Minimum optical phonon frequency, Young's modulus and density: results for crystals of space group Pmm2

Calculations with PET-OMat-S in UPET gave minimum optical phonon frequency, Young's modulus and density for 12 crystals of space group Pmm2, as tabulated below.

| crystal | min. optical phonon at Γ (cm⁻¹) | Young's modulus (GPa) | density (g/cm³) |
|---|---|---|---|
| Al6AsP5 | 81.80 | 115 | 2.545 |
| CaMgAsCl | 64.68 | 57 | 2.914 |
| Al6As4PN | 70.98 | 105 | 3.438 |
| Ge7Pb | 39.39 | 78 | 5.680 |
| SiSn2Pb | 33.85 | 48 | 5.801 |
| Al5NiRh2 | 70.94 | 157 | 5.842 |
| CdHgSeS | 29.38 | 42 | 6.194 |
| MnFe2Co3Ni6 | 114.47 | 226 | 8.692 |
| Hf3V5N8 | 89.69 | 359 | 9.568 |
| CoNi2Pd | 107.42 | 184 | 9.698 |
| Cu4AuPd3 | 60.99 | 126 | 11.430 |
| ZnNiCuPt | 95.25 | 143 | 12.205 |

Young's modulus and minimum optical phonon frequency tend to rise together: where Young's modulus is higher, minimum optical phonon frequency is usually higher. Compare Al5NiRh2 and Al6AsP5: Al5NiRh2 has the higher Young's modulus (157 GPa, 115 GPa), yet its minimum optical phonon frequency of 70.94 cm⁻¹ is lower than that of Al6AsP5, 81.80 cm⁻¹. Values of Young's modulus range from 42 GPa for CdHgSeS to 359 GPa for Hf3V5N8.